## Band gaps for a set of crystals with the zinc-blende structure that contain arsenic

Below are 6 crystals with the zinc-blende structure that contain arsenic. Their band gaps were calculated using WC as implemented in FLEUR MaX-R8.1. Relaxation of the structures had been done with PBEsol ahead of these runs. The mean atomic mass column is derived from the formula and is not a result of the runs.

| crystal | band gap (eV) | mean atomic mass (u) |
|---|---|---|
| BAs | 1.10 | 43 |
| AlAs | 1.35 | 51 |
| ScAs | 1.48 | 60 |
| GaAs | 0.35 | 72 |
| InAs | 0.00 | 95 |
| BiAs | 0.00 | 142 |

Crystals with a larger band gap tend to have a lower mean atomic mass. One exception is ScAs, whose band gap of 1.48 eV is larger than the 1.10 eV of BAs, whilst its mean atomic mass, 60 u, is higher than 43 u. In BAs 1.10 eV, AlAs 1.35 eV, GaAs 0.35 eV, InAs 0.00 eV, where one element moves down its group, the band gap shows no steady trend.